## Calculated electron affinity, minimum direct gap and ionisation energy, films with (110) faces that contain tellurium

The table lists the electron affinity, minimum direct gap and ionisation energy of 9 films with (110) faces that contain tellurium. All values were calculated with HSE06 in VASP. All crystal structures came from an earlier relaxation with PBEsol.

| crystal | crystal structure | film | electron affinity (eV) | minimum direct gap (eV) | ionisation energy (eV) |
|---|---|---|---|---|---|
| SrZnTe2(110) | – | 9 Å, Zn at the surface | 5.394 | 0.754 | 6.15 |
| ZrPtSn2Te8(110) | – | 11 Å, Zr at the surface | 4.731 | 0.466 | 5.16 |
| GaAgTe2(110) | I-42d | 6.7 Å | 4.308 | 1.644 | 5.77 |
| Hg2TeSe(110) | Pmc2_1 | 7.7 Å | 4.235 | 1.276 | 5.51 |
| CaMgTe2(110) | – | 9 Å, Mg at the surface | 3.959 | 1.622 | 5.58 |
| GaCuTe2(110) | I-42d | 8.5 Å | 3.665 | 1.911 | 5.26 |
| CdTe(110) | zinc blende | 11.6 Å | 3.570 | 2.144 | 5.71 |
| ZnTe(110) | zinc blende | 12.9 Å | 3.023 | 2.629 | 5.65 |
| Zn2TeSe(110) | – | 8 Å, Te at the surface | 2.937 | 2.610 | 5.55 |

SrZnTe2(110) came out with the largest electron affinity (5.394 eV), while Zn2TeSe(110) had the smallest (2.937 eV). Where the electron affinity was larger, the minimum direct gap was mostly smaller. Not every pair followed it. SrZnTe2(110) had a larger electron affinity than ZrPtSn2Te8(110) (5.394 eV against 4.731 eV), but a minimum direct gap of 0.754 eV, which was larger than the 0.466 eV of ZrPtSn2Te8(110).